Tabulated density, minimum optical phonon frequency and shear modulus for crystals of space group R3m

The following table gives the calculated density, minimum optical phonon frequency and shear modulus of 17 crystals of space group R3m. The calculations were carried out with PET-OMAD-S in UPET 0.3.1. The mean atomic mass given in the table is not a result of the calculations but follows directly from the formula.

```
crystal	density (g/cm³)	mean atomic mass (u)	min. optical phonon at Γ (cm⁻¹)	shear modulus (GPa)
Si3Ge11	4.7	63.1	36.1	42.2
PdPtTe2	10.4	139.2	83.8	14.0
Al5Sb4P	4.0	65.3	37.5	28.4
Y2ScAlN4	5.3	38.2	115.1	114.5
Be2Cd2HgTe5	6.1	108.1	16.9	17.4
NbVPC	6.3	46.7	207.8	93.4
InB3Sb4	6.2	79.3	32.5	19.6
GaB4P2N3	3.9	21.7	114.7	126.2
ZnCdAsCl	4.7	72.0	27.8	12.4
Li4HgRh2Si	7.2	57.8	64.2	28.8
ZnIn4P4S	4.6	68.1	37.6	30.5
AlGa4As5	5.0	68.0	41.0	37.0
ZrSiC2	4.5	35.8	141.6	54.6
Ta3C2	15.0	113.4	76.2	85.1
GePb2C	8.4	124.8	37.9	18.3
Ge5Sn2Pb3	6.7	122.2	16.0	16.7
TiTaVC2	8.9	60.8	135.2	116.6
```

Among the crystals listed, NbVPC has the highest minimum optical phonon frequency, at 207.8 cm⁻¹, whereas the lowest minimum optical phonon frequency, 16.0 cm⁻¹, belongs to Ge5Sn2Pb3. In general, a higher shear modulus is accompanied by a higher minimum optical phonon frequency, although the relation is not strict. An exception is provided by Si3Ge11 and PdPtTe2. The shear modulus is higher for Si3Ge11, at 42.2 GPa compared with 14.0 GPa, yet the minimum optical phonon frequency of Si3Ge11 is lower, at 36.1 cm⁻¹ compared with 83.8 cm⁻¹. The mean minimum optical phonon frequency is 119.7 cm⁻¹ among the 5 crystals that contain carbon and 51.9 cm⁻¹ among the remaining ones.